This table holds calculated density, density of states near the Fermi level and formation energy for 7 crystals that contain molybdenum. The method was PBEsol, and the program GPAW 26.7.0.

```
crystal,structure,density (g/cm³),DOS within 0.2 eV of the Fermi level (states/eV per atom),formation energy (eV/atom)
TaMo3,R-3m,12.29,0.452,-0.0943
ScGa4Mo2,I4/mmm,7.66,0.485,-0.3759
NbWMo2,Heusler,12.28,0.487,-0.1119
AlGaMo4C2,P-6m2,8.05,0.551,-0.2112
WMo7,Im-3m,11.56,0.558,-0.0081
TaAlW5Mo,R3m,16.13,0.653,0.0218
Rh3Mo2,P-3m1,11.54,1.334,0.0987
```

Of all entries, Rh3Mo2 has the highest density of states near the Fermi level (1.334 states/eV per atom) and TaMo3 the lowest (0.452 states/eV per atom). A higher density of states near the Fermi level mostly goes together with a higher formation energy in this table. Against the tendency, AlGaMo4C2 shows a higher density of states near the Fermi level than TaMo3 (0.551 states/eV per atom against 0.452 states/eV per atom) together with a lower formation energy (-0.2112 eV/atom against -0.0943 eV/atom). Although AlGaMo4C2 and WMo7 are close in density of states near the Fermi level, at 0.551 states/eV per atom and 0.558 states/eV per atom, their formation energy is -0.2112 eV/atom and -0.0081 eV/atom respectively.